For 7 thallium-doped crystals that contain oxygen, the gap between filled and empty levels, change in volume per atom and distance to the site's neighbours were calculated in the unnamed plane-wave code with PBEsol. The results are tabulated here.

```
crystal     crystal structure                      defect  gap between filled and empty levels (eV)  change in volume (%)  mean distance to neighbours (Å)
AlAgO2               P6_3/mmc  Tl-doped, cell of 32 atoms                                       1.1                  5.53                           2.1661
Zn3AlInO6                 R3m  Tl-doped, cell of 44 atoms                                       0.0                  2.48                           2.1988
BaIn2O4                P2_1/m  Tl-doped, cell of 28 atoms                                       1.9                  1.06                           2.2968
InBiO3                    R3c  Tl-doped, cell of 40 atoms                                       2.5                  0.96                           2.2728
ZrTiPb2O6                Pmm2  Tl-doped, cell of 40 atoms                                       0.0                 -0.17                           2.7467
ZrTi2Pb3O9                 Pm  Tl-doped, cell of 30 atoms                                       0.0                 -0.39                           2.7142
SiSn6O8                 F-43m  Tl-doped, cell of 30 atoms                                       0.0                 -1.09                           2.3580
```

Where the distance to the site's neighbours is larger, the change in volume per atom is usually smaller. One case against the trend: for Tl-doped ZrTiPb2O6 the distance to the site's neighbours is 2.7467 Å and the change in volume per atom is -0.17 %, for Tl-doped SiSn6O8 the distance to the site's neighbours is 2.3580 Å and the change in volume per atom is -1.09 %. The larger distance to the site's neighbours here comes with the larger change in volume per atom. Of the listed crystals, 3 contain indium. Their mean distance to the site's neighbours is 2.2561 Å, against 2.4962 Å for the remainder.